For 12 crystals that contain lanthanum, the density and elastic constant C11 were calculated with PET-OMat-S in UPET, and the table gathers the results.

\begin{tabular}{lrr}
\hline
crystal & density (g/cm³) & C11 (GPa) \\
\hline
La3Co2 (R-3) & 7.16 & 38.8 \\
Na2LaBiSb (P4/nmm) & 5.51 & 43.2 \\
La6AlPb (P4/mmm) & 6.94 & 51.2 \\
LaPb3 (Cu3Au type) & 10.21 & 64.5 \\
LaBi3 (Cu3Au type) & 10.04 & 78.5 \\
LaFeBi2O6 (R3) & 7.65 & 138.4 \\
LaCeH6 (R-3m) & 5.63 & 139.1 \\
LaCoAuGe2 (I-4m2) & 9.23 & 158.0 \\
La2FeCoSi2 (P-4m2) & 6.24 & 181.2 \\
LaAl2N3 (P-3m1) & 5.71 & 228.0 \\
La2VMnO6 (R-3) & 6.23 & 229.2 \\
La2Pt3Ru3B4 (P6/mmm) & 11.79 & 306.9 \\
\hline
\end{tabular}

No clear link between density and elastic constant C11 emerges from these rows. At the top stands La2Pt3Ru3B4, whose elastic constant C11 of 306.9 GPa is the highest in the table. At the other end lies La3Co2, at 38.8 GPa.

Not all of these crystals are known to be makeable. Calculations like these cannot settle that, and some of the crystals exist only on paper.